**Table of crystals that contain gallium with densities of states near the Fermi level**

Below are 8 crystals that contain gallium. The columns give their densities of states near the Fermi level. These values come from r2SCAN calculations in GPAW 26.7.0. The mean atomic mass is a property of the formula. The calculations do not produce it.

<table>
<tr><th>crystal</th><th>structure</th><th>DOS within 0.2 eV of the Fermi level (states/eV per atom)</th><th>mean atomic mass (u)</th></tr>
<tr><td>GaAu</td><td>Cmmm</td><td>0.248</td><td>133</td></tr>
<tr><td>GaIn3Te4</td><td>Pmmm</td><td>0.421</td><td>116</td></tr>
<tr><td>GaInSb2</td><td>C222</td><td>0.366</td><td>107</td></tr>
<tr><td>Nb6GaSn</td><td>Pm-3</td><td>1.441</td><td>93</td></tr>
<tr><td>AlGa2Sb3</td><td>C2/m</td><td>0.331</td><td>89</td></tr>
<tr><td>VGaNi2</td><td>Heusler</td><td>0.769</td><td>60</td></tr>
<tr><td>Al2Ga</td><td>Cmcm</td><td>0.369</td><td>41</td></tr>
<tr><td>Li6GaCu</td><td>P-6m2</td><td>0.354</td><td>22</td></tr>
</table>

The highest density of states near the Fermi level belongs to Nb6GaSn, with 1.441 states/eV per atom. The lowest belongs to GaAu, with 0.248 states/eV per atom. The density of states near the Fermi level and the mean atomic mass seem unrelated in this set. GaInSb2 has a density of states near the Fermi level of 0.366 states/eV per atom, and Al2Ga one of 0.369 states/eV per atom. These are nearly equal. The mean atomic mass is 107 u for GaInSb2 but 41 u for Al2Ga.